### Log entry: density, volume per atom and formation energy of crystals of space group R3m

Table of density, volume per atom and formation energy for 10 crystals of space group R3m. The calculations were done in UPET with PET-OMAD-S. The mean atomic mass is not a calculated result. It follows directly from the formula.

| crystal | density (g/cm³) | mean atomic mass (u) | volume per atom (Å³) | formation energy (eV/atom) |
|---|---|---|---|---|
| Al2CS | 2.66 | 25 | 15.31 | −0.45 |
| CaTiPN | 3.82 | 33 | 14.44 | −1.23 |
| Li2Pd | 4.41 | 40 | 15.11 | −0.27 |
| InCdPS | 4.80 | 73 | 25.13 | −0.41 |
| In4AsP3 | 4.99 | 78 | 26.09 | −0.20 |
| Cd8Te3Se4S | 5.66 | 102 | 29.88 | −0.48 |
| BeHgS2 | 5.94 | 68 | 19.12 | −0.52 |
| NbVSiC | 6.08 | 46 | 12.55 | −0.51 |
| SiGe4SnN8 | 6.39 | 39 | 10.20 | −0.26 |
| W2Si3C5 | 7.56 | 51 | 11.25 | 0.12 |

The volume per atom of Cd8Te3Se4S is largest in the table at 29.88 Å³, while that of SiGe4SnN8 is smallest at 10.20 Å³. There is a general tendency for a larger volume per atom to come with a higher mean atomic mass. Compare Al2CS with W2Si3C5: volume per atom is 15.31 Å³ and 11.25 Å³, mean atomic mass is 25 u and 51 u. So Al2CS has the larger volume per atom but the lower mean atomic mass.